**Crystals of space group Fd-3m that contain tellurium, with calculated lattice parameter a and density**

This entry gives lattice parameter a and density for 11 crystals of space group Fd-3m that contain tellurium. The values come from MACE-MPA-0 calculations in MACE. The column for mean atomic mass is not computed. It is taken from the chemical formula.

| crystal | mean atomic mass (u) | a (Å) | density (g/cm³) |
|---|---|---|---|
| PtTe2 | 150.1 | 11.18 | 8.56 |
| SnTe2 | 124.6 | 11.77 | 6.10 |
| In3Te4 | 122.1 | 12.49 | 5.83 |
| Ga3Te4 | 102.8 | 11.79 | 5.83 |
| Co3Te4 | 98.2 | 10.57 | 7.74 |
| LiInTe2 | 94.2 | 12.08 | 5.68 |
| Al3Te4 | 84.5 | 11.66 | 4.96 |
| CsTe2O6 | 53.8 | 10.56 | 5.46 |
| RbTe2O6 | 48.5 | 10.54 | 4.96 |
| KTe2O6 | 43.4 | 10.50 | 4.48 |
| NaTe2O6 | 41.6 | 10.49 | 4.30 |

The lattice parameter a follows the mean atomic mass in most cases. A higher mean atomic mass tends to mean a larger lattice parameter a. PtTe2 goes against this: its mean atomic mass is higher than that of LiInTe2 (150.1 u against 94.2 u), yet its lattice parameter a is smaller (11.18 Å against 12.08 Å).